Data set of crystals that contain titanium with entropy at 298 K, Poisson's ratio and formation energy

Each row holds one of 17 crystals that contain titanium, together with its entropy at 298 K, Poisson's ratio and formation energy. The values come from PET-OMAD-S calculations run in UPET 0.3.1.

<table>
<tr><th>crystal</th><th>structure</th><th>entropy at 298 K (J/(K·mol of atoms))</th><th>Poisson's ratio</th><th>formation energy (eV/atom)</th></tr>
<tr><td>ZrTi3N4</td><td>Pm-3m</td><td>16.8</td><td>0.2544</td><td>−1.903</td></tr>
<tr><td>TiTaAl2</td><td>Pmmm</td><td>26.1</td><td>0.2733</td><td>−0.329</td></tr>
<tr><td>TiAlCuIr</td><td>F-43m</td><td>32.5</td><td>0.3801</td><td>−0.656</td></tr>
<tr><td>Ti2Ag</td><td>I4/mmm</td><td>32.7</td><td>0.3619</td><td>−0.077</td></tr>
<tr><td>Hf2TiC3</td><td>P-3m1</td><td>18.0</td><td>0.2063</td><td>−0.949</td></tr>
<tr><td>LuTiRu2</td><td>Heusler</td><td>33.9</td><td>0.3393</td><td>−0.481</td></tr>
<tr><td>HfTiN2</td><td>P4/mmm</td><td>19.2</td><td>0.2580</td><td>−1.923</td></tr>
<tr><td>Ti3Ga</td><td>P6_3/mmc</td><td>28.9</td><td>0.3045</td><td>−0.351</td></tr>
<tr><td>TiIrSb</td><td>half-Heusler</td><td>33.4</td><td>0.3832</td><td>−0.783</td></tr>
<tr><td>Ti3AlN4</td><td>Pm-3m</td><td>14.1</td><td>0.2385</td><td>−1.726</td></tr>
<tr><td>Ti2VCN2</td><td>I4/mmm</td><td>15.0</td><td>0.2350</td><td>−1.466</td></tr>
<tr><td>Sc7Ti</td><td>P-6m2</td><td>33.5</td><td>0.2529</td><td>0.041</td></tr>
<tr><td>Sc2TiB6</td><td>R-3m</td><td>10.6</td><td>0.1244</td><td>−0.971</td></tr>
<tr><td>ScTi2B6</td><td>R-3m</td><td>9.9</td><td>0.0968</td><td>−1.052</td></tr>
<tr><td>Zr3TiC4</td><td>Pm-3m</td><td>16.9</td><td>0.2253</td><td>−0.867</td></tr>
<tr><td>TiAlAgIr</td><td>F-43m</td><td>34.3</td><td>0.3867</td><td>−0.517</td></tr>
<tr><td>TiAl3</td><td>I4/mmm</td><td>22.8</td><td>0.1769</td><td>−0.407</td></tr>
</table>

Of all entries, TiAlAgIr has the highest entropy at 298 K (34.3 J/(K·mol of atoms)) and ScTi2B6 the lowest (9.9 J/(K·mol of atoms)). A higher entropy at 298 K usually goes with a higher Poisson's ratio in this table, with some exceptions. Against this tendency, Sc7Ti has a higher entropy at 298 K than Ti3Ga (33.5 J/(K·mol of atoms) against 28.9 J/(K·mol of atoms)) but a lower Poisson's ratio (0.2529 against 0.3045). TiAl3 and ZrTi3N4 form a further exception. The entropy at 298 K of TiAl3, 22.8 J/(K·mol of atoms), is higher than the 16.8 J/(K·mol of atoms) of ZrTi3N4, whereas the Poisson's ratio of TiAl3, 0.1769, is lower than the 0.2544 of ZrTi3N4. Similar entropy at 298 K (33.4 J/(K·mol of atoms) for TiIrSb, 33.5 J/(K·mol of atoms) for Sc7Ti) goes here with a clearly different Poisson's ratio (0.3832 and 0.2529).